## Films with (11-20) faces, calculated band gap and electron affinity

Calculated values (optB88-vdW, SIESTA) of the band gap and electron affinity for 11 films with (11-20) faces follow. The geometries come from a prior relaxation with PBE.

```
crystal	crystal structure	film	band gap (eV)	electron affinity (eV)
GaInAs2(11-20)	P3m1	4.2 Å	1.78	3.7
AlCuO2(11-20)	P6_3/mmc	5.8 Å	1.66	3.6
SrZn2As2(11-20)	P-3m1	4.3 Å	1.56	2.7
LiGaSe2(11-20)	R3m	6.1 Å	1.42	4.4
Cd2TeSe(11-20)	R3m	9.1 Å	1.38	4.2
Si5Ge(11-20)	P3m1	7.8 Å, H-capped	1.33	3.6
ZnSiN2(11-20)	R3m	9.2 Å	1.24	4.4
Ga2SbAs(11-20)	R3m	4.2 Å	1.23	3.8
LiScS2(11-20)	R-3m	5.5 Å	0.96	3.9
ZrSiC2(11-20)	P6_3mc	6.6 Å	0.70	2.7
Bi(11-20)	R-3m	6.9 Å	0.23	4.3
```

In this table, electron affinity and band gap show no clear relation.